# Calculated density, formation energy, volume per atom and Fermi velocity for crystals of space group Imm2 that contain nitrogen

Below are the density, formation energy, volume per atom and Fermi velocity of 7 crystals of space group Imm2 that contain nitrogen. All values were calculated with PBE in Quantum ESPRESSO.

| crystal | density (g/cm³) | formation energy (eV/atom) | volume per atom (Å³) | mean Fermi velocity (×10⁵ m/s) |
|---|---|---|---|---|
| TaCrN2 | 11.19 | -0.7944 | 9.68 | 2.236 |
| TiTaN2 | 10.27 | -1.2817 | 10.38 | 2.487 |
| CrWN2 | 11.55 | -0.3692 | 9.48 | 2.568 |
| AlWN2 | 10.15 | -0.3181 | 9.76 | 3.846 |
| TaMoN2 | 12.00 | -0.7648 | 10.54 | 4.866 |
| TaWN2 | 15.36 | -0.6382 | 10.62 | 5.374 |
| WMoN2 | 12.46 | -0.2279 | 10.26 | 5.742 |

As a tendency, the Fermi velocity increases with the density, so crystals with a higher density mostly show a higher Fermi velocity. TaCrN2 and AlWN2 break the pattern. The density is 11.19 g/cm³ for TaCrN2 and 10.15 g/cm³ for AlWN2, yet the Fermi velocity of TaCrN2, 2.236 ×10⁵ m/s, is lower than the 3.846 ×10⁵ m/s of AlWN2. Each step down the group in the series TaCrN2 11.19 g/cm³, TaMoN2 12.00 g/cm³, TaWN2 15.36 g/cm³ leads to a higher density. The density of TaWN2, 15.36 g/cm³, is the highest value in the table, and that of AlWN2, 10.15 g/cm³, is the lowest.